Crystals of space group P-6m2 that contain sulfur and their calculated volume per atom and maximum atomic spin moment

Calculated volume per atom and maximum atomic spin moment for 11 crystals of space group P-6m2 that contain sulfur are given in the table. The calculations used PBE+D3(BJ) as implemented in GPAW 26.7.0.

```
crystal    volume per atom (Å³)  max. spin moment of an atom (μB)
Nb3MoS8                    18.4                              0.00
NbReS4                     17.7                              0.20
ReW2MoS8                   17.2                              0.28
NbReMo2S8                  17.5                              0.33
ReSnTe2S2                  22.7                              0.34
ReW3Se4S4                  18.6                              0.41
V2ReWS8                    16.7                              0.47
VW2MoS8                    17.1                              0.72
TaV2MoS8                   17.4                              0.79
V3ReSe4S4                  18.0                              0.81
NbV3Se4S4                  18.5                              0.82
```

Within this table, knowing the maximum atomic spin moment of a crystal tells one little about its volume per atom. At the upper end of the maximum atomic spin moment values is NbV3Se4S4 with 0.82 μB. At the lower end is Nb3MoS8 with 0.00 μB.